Using VASP with TPSS, the gap between filled and empty levels and maximum atomic spin moment were calculated for 13 point defects in crystals that contain oxygen. The table below shows what came out. The atomic positions and cell shapes come from an earlier relaxation with r2SCAN.

| crystal | crystal structure | defect | gap between filled and empty levels (eV) | max. spin moment of an atom (μB) |
|---|---|---|---|---|
| TaFePb2O6 | Fm-3m | Pb vacancy, cell of 39 atoms | 0.00 | 3.70 |
| TaInO4 | P2/c | Re-doped, cell of 24 atoms | 0.42 | 1.49 |
| Si2N2O | Cmc2_1 | V-doped, cell of 40 atoms | 0.68 | 0.92 |
| GeO2 | rutile | N-doped, cell of 24 atoms | 1.16 | 0.59 |
| Ba3Ti2SnO9 | Cmm2 | 5.56% N | 0.71 | 0.55 |
| BaZrO3 | I4/mcm | 8.33% N | 0.00 | 0.53 |
| WO3 | P-42_1m | 8.33% N | 0.00 | 0.50 |
| MgV2O6 | C2/m | Mg-on-V antisite, cell of 27 atoms | 1.47 | 0.40 |
| ZnSnO3 | R32 | Sn vacancy, cell of 39 atoms | 0.00 | 0.34 |
| BeO | wurtzite | 6.25% P | 0.75 | 0.34 |
| LiIO3 | P6_3 | F interstitial, cell of 31 atoms | 0.04 | 0.12 |
| LuYTa2O8 | P2 | Ti-doped, cell of 24 atoms | 0.00 | 0.12 |
| ZrHfGe2O8 | I-4 | In-doped, cell of 24 atoms | 0.00 | 0.10 |

Sorting the crystals by maximum atomic spin moment does not bring any order into the gap between filled and empty levels. In this table, the two properties are not clearly related. The maximum atomic spin moment spans a range from 0.10 μB for In-doped ZrHfGe2O8 up to 3.70 μB for the Pb vacancy in TaFePb2O6. These are the smallest and largest values in the table.